### Calculated band gaps for crystals that contain tin

For 9 crystals that contain tin, we calculated the band gaps with LDA in Quantum ESPRESSO 7.5, and the results are listed in the table. The structures used here had already been relaxed with another method, PBE. The mean atomic mass follows from the formula of each crystal and was not calculated.

```
crystal     structure  mean atomic mass (u)  band gap (eV)
HfSi2SnO8          Cm                  40.1            2.7
WSnO5            I4mm                  54.6            1.9
SrCaSnPbO6         Cm                  55.0            0.9
Sn3N4           I-43d                  58.9            0.2
Fe3Sn           Fm-3m                  71.6            0.0
SiGe2Sn           R3m                  73.0            0.0
AgSnN          P6_3mc                  80.2            0.0
SiGeSn2          P3m1                  84.5            0.0
GeSn4Te4Se        R3m                 113.7            0.3
```

A larger band gap usually goes with a lower mean atomic mass in this table. This is a tendency, and it has exceptions. The tendency does not hold everywhere. Take GeSn4Te4Se and Fe3Sn: GeSn4Te4Se has the larger band gap, 0.3 eV against 0.0 eV, but its mean atomic mass of 113.7 u is higher than the 71.6 u of Fe3Sn. It helps to group the crystals. Those that contain oxygen, 3 in all, have a mean band gap of 1.8 eV, while the others come to 0.1 eV.